For 8 crystals of four elements, the table lists mean nearest-neighbour distance, maximum zone-centre phonon frequency without LO shift and electronic permittivity. These are calculated values, obtained with r2SCAN in the unnamed plane-wave code.

| crystal | structure | mean nearest-neighbour distance (Å) | max. phonon at Γ, no LO shift (cm⁻¹) | electronic relative permittivity |
|---|---|---|---|---|
| CsRbPb2Br6 | Pmn2_1 | 3.10 | 149.72 | 3.668 |
| Sc2GeSnO7 | Cm | 1.87 | 969.52 | 3.635 |
| CdSiAsP | I2_12_12_1 | 2.37 | 461.09 | 10.411 |
| YAlBN3 | P3m1 | 1.79 | 1068.08 | 6.272 |
| Ba2TiSnO6 | Fm-3m | 2.17 | 755.04 | 4.869 |
| Ba2LaTaO6 | R-3 | 2.18 | 784.99 | 4.312 |
| Ca2ZnWO6 | I4/m | 2.02 | 859.65 | 4.494 |
| AlGaCu2S4 | I-4 | 2.28 | 436.90 | 6.650 |

The table suggests that the maximum zone-centre phonon frequency without LO shift tends to be lower in crystals whose mean nearest-neighbour distance is larger, at least as a rule. CdSiAsP has a larger mean nearest-neighbour distance than AlGaCu2S4 (2.37 Å against 2.28 Å), but its maximum zone-centre phonon frequency without LO shift, 461.09 cm⁻¹, is higher than that of AlGaCu2S4, 436.90 cm⁻¹. The mean nearest-neighbour distance ranges from 1.79 Å for YAlBN3 up to 3.10 Å for CsRbPb2Br6.